# Gap between filled and empty levels and maximum shift of a host atom of point defects in crystals that contain magnesium

For 6 point defects in crystals that contain magnesium, gap between filled and empty levels and maximum shift of a host atom were calculated with HSE06 in the unnamed plane-wave code, and the table gives the results.

| crystal | crystal structure | defect | gap between filled and empty levels (eV) | max. shift of a host atom (Å) |
|---|---|---|---|---|
| Mg2V2O7 | C2/m | O vacancy (4-fold site), cell of 32 atoms | 2.409 | 0.586 |
| MgGaInTe4 | I-4 | In-on-Ga antisite, cell of 35 atoms | 2.137 | 0.155 |
| Mg14Ge5O24 | Pbam | O vacancy (site 3 of 9), cell of 85 atoms | 3.788 | 0.186 |
| MgZn6Te2Se5 | R3m | Se vacancy (site 5 of 5), cell of 41 atoms | 1.194 | 0.688 |
| Mg2SnPbSe4 | Pmm2 | Pb-on-Sn antisite, cell of 32 atoms | 1.261 | 0.039 |
| Mg3Cd3Te2S4 | Pm | Te vacancy (site 1 of 2), cell of 47 atoms | 2.006 | 0.751 |

Maximum shift of a host atom and gap between filled and empty levels show no clear relation in this table. The largest maximum shift of a host atom is that of the Te vacancy in Mg3Cd3Te2S4, at 0.751 Å, and the smallest is that of the Pb-on-Sn antisite in Mg2SnPbSe4, at 0.039 Å.